### Crystals that contain titanium: elastic constant C33, minimum optical phonon frequency and bulk modulus

We calculated elastic constant C33, minimum optical phonon frequency and bulk modulus for 10 crystals that contain titanium with PET-OMat-S, using UPET. The table gives the results.

```
crystal    structure  C33 (GPa)  min. optical phonon at Γ (cm⁻¹)  bulk modulus (GPa)
TiZnNiCu        P4mm        163                            139.2                 126
Ti2NiSi6      I4/mmm        237                            133.0                 128
HfTiN2        P4/mmm        527                            195.9                 261
TiTaNb5N7       I4mm        517                             49.0                 293
Zr4TiN5         R-3m        394                            102.5                 240
Ti2NbCN2        P3m1        428                            121.0                 265
TiMoCN           R3m        433                            143.1                 272
TiCoNiSi6       P3m1        247                            113.0                 135
ScTiAl2O6      P-3m1        302                            125.2                 195
TiTaCoRu        P4mm        282                            125.5                 201
```

The highest elastic constant C33 is found for HfTiN2 and the lowest elastic constant C33 for TiZnNiCu, at 527 GPa and 163 GPa. The elastic constant C33 and the bulk modulus largely follow each other: a higher elastic constant C33 usually comes with a higher bulk modulus. HfTiN2 departs from this. Its elastic constant C33 is higher than that of TiMoCN (527 GPa against 433 GPa), yet its bulk modulus is lower (261 GPa against 272 GPa). The 5 crystals that contain nitrogen have a mean elastic constant C33 of 460 GPa, the others one of 246 GPa.